# Calculated defect formation energy and maximum shift of a host atom for point defects in crystals that contain gadolinium

Below are the defect formation energy and maximum shift of a host atom of 8 point defects in crystals that contain gadolinium. The calculations used PET-OMat-S as implemented in UPET.

| crystal | crystal structure | defect | defect formation energy (eV) | max. shift of a host atom (Å) |
|---|---|---|---|---|
| LaGdH6 | R-3m | Gd vacancy, cell of 31 atoms | 6.6 | 0.241 |
| GdS | rock salt | S interstitial, cell of 33 atoms | 5.9 | 0.345 |
| GdSb | rock salt | Gd interstitial, cell of 33 atoms | 5.0 | 0.385 |
| GdB6 | Pm-3m | B vacancy, cell of 27 atoms | 3.0 | 0.064 |
| LiGdSe2 | R-3m | Li vacancy, cell of 27 atoms | 2.6 | 0.109 |
| GdScSi2 | Amm2 | Si vacancy (site 1 of 2), cell of 27 atoms | 2.2 | 0.133 |
| GdPdRuSi2 | I-4m2 | Si-on-Pd antisite, cell of 25 atoms | 1.8 | 0.058 |
| GdYSb2 | R-3m | Gd-on-Y antisite, cell of 28 atoms | 0.0 | 0.013 |

Crystals with a higher defect formation energy mostly have a larger maximum shift of a host atom as well. The Gd vacancy in LaGdH6 and the Gd interstitial in GdSb go against this tendency. The Gd vacancy in LaGdH6 has the higher defect formation energy (6.6 eV against 5.0 eV), yet its maximum shift of a host atom is smaller: 0.241 Å against 0.385 Å. The Gd interstitial in GdSb has the largest maximum shift of a host atom in the table, 0.385 Å, and the Gd-on-Y antisite in GdYSb2 has the smallest maximum shift of a host atom, 0.013 Å. Each defect is neutral, and its energy is taken relative to the pure elements, with which atoms are exchanged.